# Table of ionisation energy and band gap for films that contain oxygen

The table lists the ionisation energy and band gap of 9 films that contain oxygen, calculated with PBE+rVV10L in VASP 6.6.1. The structures were not relaxed with the method used here but with PBE.

| crystal | crystal structure | film | ionisation energy (eV) | band gap (eV) |
|---|---|---|---|---|
| ZrSiO4(001) | I4_1/a | 5.3 Å | 7.36 | 4.0 |
| TiO2(010) | Pnma | 9.4 Å | 7.34 | 2.9 |
| LuTaO4(001) | P2/c | 10.5 Å | 6.58 | 3.5 |
| TaNbO5(100) | Pmn2_1 | 7.7 Å | 6.53 | 2.4 |
| In2O3(0001) | R-3c | 4.9 Å | 5.65 | 1.1 |
| Ta2O5(010) | Cmmm | 6.6 Å | 5.63 | 1.9 |
| HfO2(100) | P4_2/nmc | 5.4 Å | 4.77 | 2.4 |
| NaLaO2(110) | I4_1/amd | 6.8 Å | 3.72 | 1.9 |
| BaSrO2(110) | P4/mmm | 10.9 Å | 3.11 | 1.8 |

The ionisation energy ranges from 3.11 eV for BaSrO2(110) to 7.36 eV for ZrSiO4(001). As a tendency, the band gap increases with the ionisation energy. Compared with NaLaO2(110), In2O3(0001) goes against the tendency. Its ionisation energy is higher (5.65 eV against 3.72 eV), but its band gap is smaller (1.1 eV against 1.9 eV).